# Values of maximum zone-centre phonon frequency without LO shift, minimum optical phonon frequency and volume per atom in crystals of space group I4/mmm

Here are 11 crystals of space group I4/mmm with their maximum zone-centre phonon frequency without LO shift, minimum optical phonon frequency and volume per atom. The values were calculated with PET-OMat-S, using UPET 0.3.1.

\begin{tabular}{lrrr}
\hline
crystal & max. phonon at Γ, no LO shift (cm⁻¹) & min. optical phonon at Γ (cm⁻¹) & volume per atom (Å³) \\
\hline
LiCu2 & 414.9 & 172.22 & 12.1 \\
Co2NiSi6 & 386.2 & 133.99 & 12.9 \\
ScAg2 & 202.7 & 118.48 & 19.0 \\
Zn2AlCo3 & 335.2 & 97.69 & 11.8 \\
HfAu2 & 140.4 & 96.64 & 18.7 \\
Y2In3N5 & 557.7 & 83.62 & 13.8 \\
YIn4N5 & 534.7 & 80.96 & 13.5 \\
ThRu2Pb2 & 218.4 & -32.56 & 23.2 \\
Zr2Pb3Se7 & 237.1 & -88.20 & 29.0 \\
Sm2CuS4 & 449.4 & -122.66 & 20.9 \\
Ge3SeS2 & 187.9 & -128.70 & 21.0 \\
\hline
\end{tabular}

LiCu2 has the highest minimum optical phonon frequency in the table, at 172.22 cm⁻¹. The lowest minimum optical phonon frequency belongs to Ge3SeS2, at -128.70 cm⁻¹. As a rough guide, the crystals whose volume per atom is larger are mostly the ones whose minimum optical phonon frequency is lower. Compare ScAg2 with YIn4N5: the volume per atom is 19.0 Å³ for ScAg2 and 13.5 Å³ for YIn4N5, so ScAg2 has the larger volume per atom. Even so, its minimum optical phonon frequency of 118.48 cm⁻¹ is higher than the 80.96 cm⁻¹ of YIn4N5.

One point about the table: the negative entries are imaginary frequencies, written with a minus sign. If any are present, the structure is not stable in its current form.